## Crystals of space group Cmme that contain selenium, with computed formation energy and band gap

Calculations with PBEsol in GPAW were carried out for 6 crystals of space group Cmme that contain selenium, and the resulting formation energy and band gap are tabulated below. The mean atomic mass is not a result of the calculations but follows directly from the chemical formula.

| crystal | formation energy (eV/atom) | band gap (eV) | mean atomic mass (u) |
|---|---|---|---|
| SnBi2Se4 | -0.304 | 0.00 | 121.79 |
| CdSnSe | -0.213 | 0.00 | 103.36 |
| Li3AuSe2 | -0.722 | 1.30 | 62.62 |
| Li3InSe2 | -0.620 | 0.00 | 48.93 |
| Li3AgSe2 | -0.652 | 1.11 | 47.77 |
| NaLi3Se2 | -0.895 | 1.59 | 33.63 |

The band gap and the formation energy are seen to move in opposite directions in most cases, so that crystals with a larger band gap tend to show a lower formation energy. Of the crystals listed, CdSnSe has the highest formation energy (-0.213 eV/atom), while NaLi3Se2 has the lowest formation energy (-0.895 eV/atom).

A calculation with PBEsol usually yields a band gap smaller than the measured one.